Calculated volume per atom and density for crystals of space group P4/mmm that contain antimony

The values in the following table, the volume per atom and density of 10 crystals of space group P4/mmm that contain antimony, were obtained from PBE calculations in VASP. Unlike the other columns, the mean atomic mass is not calculated but taken from the chemical formula.

```
crystal	mean atomic mass (u)	volume per atom (Å³)	density (g/cm³)
Sb5O	104	44.9	3.85
ScSbS3	53	30.7	2.84
GeSb2Te4	118	30.5	6.42
Sc3B2Sb	46	27.0	2.85
KAg4Sb3	104	26.3	6.59
Sb5Se	115	26.2	7.26
Tl3MoSb2	159	26.0	10.13
Sb3As	110	25.1	7.28
MnSb	88	19.3	7.59
SbAsN2	56	14.3	6.52
```

The largest volume per atom belongs to Sb5O (44.9 Å³) and the smallest to SbAsN2 (14.3 Å³). Crystals with a higher density tend to have a smaller volume per atom. Not every pair fits, however. Compared with SbAsN2, Tl3MoSb2 has the higher density, 10.13 g/cm³ against 6.52 g/cm³, and still its volume per atom of 26.0 Å³ is larger than the 14.3 Å³ of SbAsN2. That Tl3MoSb2 is denser than SbAsN2 despite its larger volume per atom is explained by its heavier atoms. The mean atomic mass is 159 u for Tl3MoSb2 and 56 u for SbAsN2, and because density equals the mean atomic mass over the volume per atom, the larger mass wins.